**Mean nearest-neighbour distance, formation energy and density, computed for crystals that contain nickel**

Below you'll find the mean nearest-neighbour distance, formation energy and density of 16 crystals that contain nickel. Everything was calculated in CP2K at the PBEsol level. Just to be clear, the mean atomic mass comes from the formula, not from the calculations.

| crystal | structure | mean nearest-neighbour distance (Å) | formation energy (eV/atom) | mean atomic mass (u) | density (g/cm³) |
|---|---|---|---|---|---|
| Al2Ni | Immm | 2.53 | -0.384 | 37.6 | 4.7 |
| Co2Ni3Si10 | I4/mmm | 2.30 | -0.498 | 38.3 | 5.0 |
| TiNi2RuSi8 | P2/m | 2.35 | -0.328 | 40.9 | 4.8 |
| NiRuSi2 | Pmn2_1 | 2.34 | -0.615 | 54.0 | 7.0 |
| ScNi2 | cubic Laves | 2.55 | -0.560 | 54.1 | 6.8 |
| Ni2SiGe | P2_1 | 2.36 | -0.278 | 54.5 | 7.4 |
| Al5NiCuRu3 | Pm | 2.53 | -0.613 | 56.0 | 7.2 |
| Al3NiRu2 | P-3m1 | 2.53 | -0.676 | 57.0 | 7.4 |
| Al4NiRhRu2 | Pmm2 | 2.53 | -0.772 | 59.0 | 7.6 |
| ZrNi2PtSi4 | Pm | 2.36 | -0.569 | 64.5 | 7.4 |
| CoNi3Pt2Si6 | P4mm | 2.33 | -0.527 | 66.1 | 8.8 |
| Ni2Pd2Si3Sn | Pm | 2.36 | -0.446 | 66.6 | 7.5 |
| CoNi3GePb | P3m1 | 2.41 | 0.138 | 85.8 | 10.4 |
| YNbNi2Sn2 | R3m | 2.56 | -0.480 | 89.4 | 7.6 |
| Ga4CdNiBi4 | C222 | 2.74 | 0.133 | 128.6 | 8.6 |
| AlNiW4 | R-3m | 2.55 | 0.855 | 136.8 | 13.6 |

Roughly speaking, crystals with a higher mean atomic mass tend to have a higher density too. YNbNi2Sn2 and CoNi3Pt2Si6 don't follow the trend. The mean atomic mass of YNbNi2Sn2 is 89.4 u, that of CoNi3Pt2Si6 66.1 u, yet YNbNi2Sn2 has the lower density: 7.6 g/cm³ against 8.8 g/cm³. The volume per atom is 19.5 Å³ for YNbNi2Sn2 and 12.5 Å³ for CoNi3Pt2Si6. Since density is mean atomic mass divided by volume per atom, the larger volume makes YNbNi2Sn2 less dense, heavier atoms and all. Compare Ga4CdNiBi4 with CoNi3GePb as well: Ga4CdNiBi4 has a higher mean atomic mass, 128.6 u against 85.8 u, and still its density of 8.6 g/cm³ is lower than the 10.4 g/cm³ we get for CoNi3GePb. Compare the volumes per atom: 24.9 Å³ for Ga4CdNiBi4 and 13.7 Å³ for CoNi3GePb. That difference is the whole reason Ga4CdNiBi4 comes out less dense, even though its atoms weigh more. AlNiW4 has the highest density here, 13.6 g/cm³. At the other end is Al2Ni, with 4.7 g/cm³.